**Calculated band gap, density, mean nearest-neighbour distance and maximum zone-centre phonon frequency without LO shift for crystals that contain potassium**

Below you find the band gap, density, mean nearest-neighbour distance and maximum zone-centre phonon frequency without LO shift for 8 crystals that contain potassium. The numbers are calculated values. We used optB88-vdW in CP2K 2026.2.

| crystal | structure | band gap (eV) | density (g/cm³) | mean nearest-neighbour distance (Å) | max. phonon at Γ, no LO shift (cm⁻¹) |
|---|---|---|---|---|---|
| KNbO3 | Amm2 | 1.9 | 4.5 | 2.087 | 575.4 |
| KNbO3 | R3m | 2.2 | 4.5 | 2.092 | 573.5 |
| K2GaInS4 | I-4 | 1.9 | 3.0 | 2.547 | 346.4 |
| CsKHCl | P4mm | 2.9 | 2.6 | 2.778 | 753.5 |
| KInSe2 | P-4m2 | 0.5 | 3.6 | 2.782 | 213.6 |
| KH | rock salt | 3.5 | 1.5 | 2.805 | 492.6 |
| KCaBi | P4/nmm | 1.0 | 3.9 | 3.358 | 188.4 |
| K3Sb | P6_3/mmc | 0.4 | 2.3 | 3.523 | 134.1 |

Crystals with a higher maximum zone-centre phonon frequency without LO shift tend to have a larger band gap as well. The tendency does not always hold. For KNbO3 (Amm2) the maximum zone-centre phonon frequency without LO shift is 575.4 cm⁻¹, for KH it is 492.6 cm⁻¹. The band gap of KNbO3 (Amm2) is 1.9 eV, which is smaller than the 3.5 eV of KH. The band gap spans a range from 0.4 eV for K3Sb to 3.5 eV for KH.